Films with (11-20) faces that contain nickel: calculated work function, surface energy and mean nearest-neighbour distance

The table below lists the work function, surface energy and mean nearest-neighbour distance of 12 films with (11-20) faces that contain nickel, calculated with LDA in CP2K.

```
crystal          crystal structure    film  work function (eV)  surface energy (J/m²)  mean nearest-neighbour distance (Å)
La2Ni2I(11-20)               P-6m2   6.1 Å                 3.3                  1.136                                 2.73
LaNi2Si(11-20)                R-3m   8.0 Å                 3.9                  1.764                                 2.42
Al2Ni(11-20)                 P-3m1  11.1 Å                 4.3                  1.692                                 2.37
AlNi(11-20)                   R-3m   8.1 Å                 4.4                  2.087                                 2.39
NiGe(11-20)                   R-3m   9.8 Å                 4.6                  1.001                                 2.35
Al2GaNi2(11-20)               P3m1   6.0 Å                 4.8                  1.897                                 2.36
NiTe(11-20)              NiAs type   6.0 Å                 4.8                  0.769                                 2.50
NiCuSb2(11-20)               P-3m1  14.2 Å                 4.8                  1.048                                 2.51
Ni2AsP(11-20)                P-6m2   3.5 Å                 4.8                  1.018                                 2.20
NiTeSe(11-20)                 P3m1   7.4 Å                 4.9                  0.889                                 2.35
CoNiSi4(11-20)                R-3m   7.6 Å                 5.2                  1.893                                 2.28
NiS(11-20)                     R3m  14.1 Å                 5.2                  1.038                                 2.17
```

The largest mean nearest-neighbour distance in the table belongs to La2Ni2I(11-20) (2.73 Å), the smallest to NiS(11-20) (2.17 Å). Where mean nearest-neighbour distance is larger, work function is usually smaller. One exception: NiCuSb2(11-20) has the larger mean nearest-neighbour distance (2.51 Å against 2.37 Å for Al2Ni(11-20)), yet its work function (4.8 eV) is larger than that of Al2Ni(11-20) (4.3 eV). NiTe(11-20) and NiGe(11-20) form a further exception. NiTe(11-20) has the larger mean nearest-neighbour distance (2.50 Å against 2.35 Å), yet its work function (4.8 eV) is larger than that of NiGe(11-20) (4.6 eV).